## Calculated mean nearest-neighbour distance and density for crystals of four elements

This table gives calculated mean nearest-neighbour distance and density of 10 crystals of four elements. The calculations were done with PBE in Quantum ESPRESSO. The mean atomic masses were not computed but derived from the formulas.

```
crystal      structure  mean atomic mass (u)  mean nearest-neighbour distance (Å)  density (g/cm³)
LiCuIBr            R3m                  69.3                                2.549             4.24
ZrTiGe2O8         Immm                  34.4                                1.947             5.27
Y2In3BAs6           Cm                  81.9                                2.512             5.07
B3AsPN            P3m1                  25.4                                1.803             3.99
Cs4TaBiCl12      P-3m1                  74.8                                2.761             3.30
La2SnS2N2        P-6m2                  69.8                                2.529             5.54
Al3InAsN3         P3m1                  39.1                                2.013             4.44
TaMoSb2O8          I-4                  54.0                                1.960             6.82
KCuMoN2          P-4m2                  45.3                                2.211             4.50
Ba2ScVN4          P4mm                  53.3                                2.156             5.36
```

A larger mean nearest-neighbour distance tends to come with a higher mean atomic mass. Compare LiCuIBr and Y2In3BAs6. With 2.549 Å, the mean nearest-neighbour distance of LiCuIBr is larger than the 2.512 Å of Y2In3BAs6, yet its mean atomic mass, 69.3 u, is lower than 81.9 u. The tendency likewise fails for KCuMoN2 and TaMoSb2O8. With 2.211 Å against 1.960 Å, KCuMoN2 has the larger mean nearest-neighbour distance, while its mean atomic mass (45.3 u) is lower than that of TaMoSb2O8 (54.0 u).

Some of these crystals exist only on paper. Calculations like these cannot tell whether each of them can be made.